### Results for crystals that contain lanthanum: formation energy, maximum atomic spin moment and density of states near the Fermi level

The table lists the formation energy, maximum atomic spin moment and density of states near the Fermi level of 11 crystals that contain lanthanum, calculated with PBEsol in Quantum ESPRESSO 7.5.

```
crystal                    formation energy (eV/atom)  max. spin moment of an atom (μB)  DOS within 0.2 eV of the Fermi level (states/eV per atom)
LaMn2Ni3 (P6/mmm)                             −0.0954                             3.014                                                       0.79
LaMn2Ag3 (P6/mmm)                              0.1449                             3.591                                                       0.82
La2AlRuO6 (I4/m)                              −2.7733                             0.541                                                       0.43
LaCoAs3 (C2/m)                                −0.3258                             0.458                                                       0.54
La2TiNiO6 (P4/mmm)                            −2.8708                             0.065                                                       0.19
La2VCoSe6 (P4/mmm)                            −0.9772                             1.309                                                       0.77
La2AlFeSe6 (Fm-3m)                            −0.9806                             2.044                                                       0.63
La3Mn3Al2C2 (P-4m2)                            0.2089                             2.716                                                       0.81
LaMnPO (P4/nmm)                               −1.9792                             1.201                                                       0.57
LaFeS3 (cubic perovskite)                     −1.1649                             2.214                                                       0.75
LaTi2FeO6 (I-42m)                             −2.7195                             3.233                                                       0.52
```

The density of states near the Fermi level ranged from 0.19 states/eV per atom for La2TiNiO6 to 0.82 states/eV per atom for LaMn2Ag3. As a tendency, crystals with a higher density of states near the Fermi level also showed a higher formation energy. A counterexample was LaFeS3 compared with LaCoAs3. Its density of states near the Fermi level of 0.75 states/eV per atom exceeded the 0.54 states/eV per atom of LaCoAs3, but its formation energy of −1.1649 eV/atom was lower than the −0.3258 eV/atom of LaCoAs3. Averaged over the 4 crystals that contain oxygen, the density of states near the Fermi level was 0.43 states/eV per atom, compared with 0.73 states/eV per atom for the others.